Mean nearest-neighbour distance and surface energy of films with (100) faces, calculated values

I computed the mean nearest-neighbour distance and surface energy for 8 films with (100) faces with PET-MAD-S 1.6, using UPET, and collect the results in the following table.

| crystal | crystal structure | film | mean nearest-neighbour distance (Å) | surface energy (J/m²) |
|---|---|---|---|---|
| La2Sb(100) | I4/mmm | 4.7 Å | 3.1885 | 0.831 |
| LaYSi(100) | I4/mmm | 8.9 Å | 2.9971 | 0.971 |
| CaPd2As2(100) | I4/mmm | 6.4 Å | 2.5818 | 0.846 |
| Zn2HgTe2Se(100) | Imm2 | 6.4 Å | 2.5632 | 0.320 |
| Cd6TeS5(100) | C2 | 6.3 Å | 2.5096 | 0.483 |
| Mg2Zn2HgSe5(100) | I-4m2 | 6.2 Å | 2.4801 | 0.465 |
| LaNi2Ge2(100) | I4/mmm | 8.3 Å | 2.4533 | 1.320 |
| Si2GeC(100) | P-4m2 | 12.2 Å | 2.0487 | 0.895 |

No clear tendency links the mean nearest-neighbour distance to the surface energy among these crystals. Split into two groups, the table gives a mean surface energy of 1.041 J/m² for the 3 crystals that contain lanthanum and 0.602 J/m² for all others.